We calculated the bulk modulus, mean nearest-neighbour distance, Poisson's ratio and Young's modulus of 13 crystals of space group Cm that contain carbon with PET-OMAD-S, using UPET 0.3.1. The values are collected below.

| crystal | bulk modulus (GPa) | mean nearest-neighbour distance (Å) | Poisson's ratio | Young's modulus (GPa) |
|---|---|---|---|---|
| Sn9C | 48.0 | 2.579 | 0.339 | 46.5 |
| Cs3RbPd2C4 | 32.0 | 2.195 | 0.335 | 31.7 |
| HfSi5Ge5C | 87.9 | 2.242 | 0.322 | 94.2 |
| HfTa6NbC4 | 211.4 | 2.185 | 0.291 | 265.5 |
| TaNbC2 | 291.2 | 2.208 | 0.283 | 378.5 |
| Si4GeSn2PbC4 | 56.9 | 2.061 | 0.281 | 75.0 |
| Si2GeSnC2 | 130.1 | 2.034 | 0.266 | 182.3 |
| TaSi3C4 | 207.5 | 1.785 | 0.265 | 292.2 |
| Si4Ge2SnC3 | 126.3 | 2.012 | 0.250 | 189.3 |
| Si7Ge2C | 95.5 | 2.184 | 0.249 | 144.0 |
| HfTiC2 | 245.6 | 2.186 | 0.233 | 393.9 |
| Si4GeSn2C5 | 150.7 | 1.993 | 0.231 | 243.2 |
| Si4GeSnC4 | 158.3 | 1.959 | 0.225 | 263.8 |

Sorting by mean nearest-neighbour distance roughly sorts by Poisson's ratio too: a larger mean nearest-neighbour distance mostly goes with a higher Poisson's ratio. HfTiC2 and Si2GeSnC2 break the pattern. HfTiC2 has the larger mean nearest-neighbour distance, 2.186 Å to 2.034 Å, but its Poisson's ratio is lower, 0.233 to 0.266. The largest mean nearest-neighbour distance in the table belongs to Sn9C (2.579 Å), the smallest to TaSi3C4 (1.785 Å). Some of these crystals exist only on paper, and calculations of this kind cannot tell whether they can be made.